## Elastic constant C12 and volume per atom in crystals that contain antimony

For 8 crystals that contain antimony, the elastic constant C12 and volume per atom given below were calculated with LDA using CP2K.

| crystal | C12 (GPa) | volume per atom (Å³) |
|---|---|---|
| InNiSb (half-Heusler) | 73 | 19.3 |
| Ga4SbAsP2 (P-42m) | 53 | 22.2 |
| InBSb2 (P-4m2) | 35 | 24.8 |
| AlSbTe2Se (R3m) | 36 | 26.7 |
| Al4Bi2SbAs (P-42m) | 41 | 27.9 |
| SnSb2Te2Se2 (R3m) | 25 | 28.2 |
| SiPbSb2 (R3m) | 1 | 33.4 |
| SiSnSb2 (R3m) | 13 | 33.6 |

Elastic constant C12 and volume per atom tend to move in opposite directions, a higher elastic constant C12 mostly going with a smaller volume per atom. Al4Bi2SbAs departs from this: its elastic constant C12 is higher than that of InBSb2 (41 GPa against 35 GPa), yet its volume per atom is larger (27.9 Å³ against 24.8 Å³). InNiSb has the smallest volume per atom (19.3 Å³), and SiSnSb2 the largest (33.6 Å³).